Table of volume per atom and formation energy for crystals of three elements

The volume per atom and formation energy of 13 crystals of three elements were calculated with PBE in VASP and are tabulated below. Unlike the other quantities, the mean atomic mass is taken from the formula rather than calculated.

```
crystal              mean atomic mass (u)  volume per atom (Å³)  formation energy (eV/atom)
Sn2SeS (Pmm2)                        87.1                 26.90                      -0.409
HfMnPt (P-62c)                      142.8                 17.36                      -0.554
SiGeO4 (P6_3mc)                      27.5                 19.20                      -2.139
La5FePb3 (P6_3/mcm)                 152.4                 31.84                      -0.410
Eu2TeSe (R-3m)                      127.6                 31.33                      -1.858
Al2Co2Cu (R-3m)                      47.1                 12.77                       0.025
Sc7InN8 (P2/m)                       33.8                 11.72                      -1.619
BaBrF (P4/nmm)                       78.7                 26.05                      -3.176
DyNi4B4 (P4_2/nmc)                   48.9                  9.92                      -0.444
TbCr2Fe10 (Immm)                     63.2                 12.64                       0.004
Ag3BSe3 (R-3c)                       81.6                 24.15                      -0.054
NdGaNi (Pnma)                        90.9                 19.28                      -0.562
Nd3GaCo3 (Cmcm)                      97.0                 20.44                      -0.223
```

Of the crystals listed, Al2Co2Cu has the highest formation energy (0.025 eV/atom) and BaBrF the lowest formation energy (-3.176 eV/atom). The volume per atom of these crystals shows no clear dependence on their formation energy. PBE usually gives volumes slightly larger than measured, and so densities slightly too low.